The table below gives the change in volume per atom and maximum gap near the Fermi level of 14 point defects in crystals that contain arsenic, all calculated with PBEsol in GPAW 26.7.0.

```
crystal    crystal structure                                                                defect  change in volume (%)  max. gap near the Fermi level (eV)
AlAs                wurtzite                                            Ge-doped, cell of 48 atoms                  0.23                                 1.5
Al4AsP3                   Pm                                                              4.17% Ge                 -0.06                                 1.3
Al4As3P                 Amm2                                            Sb-doped, cell of 32 atoms                  1.53                                 1.1
Al2AsP                   R3m  Hg-doped, +4.5% biaxial strain in the (0001) plane, cell of 28 atoms                 -0.06                                 1.1
CaMgAsI                 Pmm2                                             S-doped, cell of 32 atoms                 -0.97                                 0.9
GaAlAs2                 P3m1  Si-doped, −0.8% biaxial strain in the (0001) plane, cell of 36 atoms                  0.01                                 0.8
Al2GaAs3                P3m1                                             S-doped, cell of 24 atoms                 -0.29                                 0.7
AlGa2As3                  Cm                                                               4.17% S                  0.27                                 0.6
Al3SbAs2                Imm2                                            Sn-doped, cell of 30 atoms                  0.01                                 0.4
Ga3SbAs2                  Cm                                                              16.7% Be                 -5.04                                 0.4
AlGa5As6                P3m1                                            Zn-doped, cell of 36 atoms                 -0.34                                 0.4
Ga3AlAs4                  Cm                                            Ge-doped, cell of 32 atoms                  0.86                                 0.3
B5Sb2AsP2                R3m                                            Bi-doped, cell of 30 atoms                  0.93                                 0.3
Ga2InAs3                Pmm2                                            Be-doped, cell of 24 atoms                 -2.88                                 0.2
```

The values give no sign of a systematic link between the maximum gap near the Fermi level and the change in volume per atom. Crystals that contain aluminium, 10 in number, show a mean change in volume per atom of 0.22 %, compared with -1.99 % for the rest.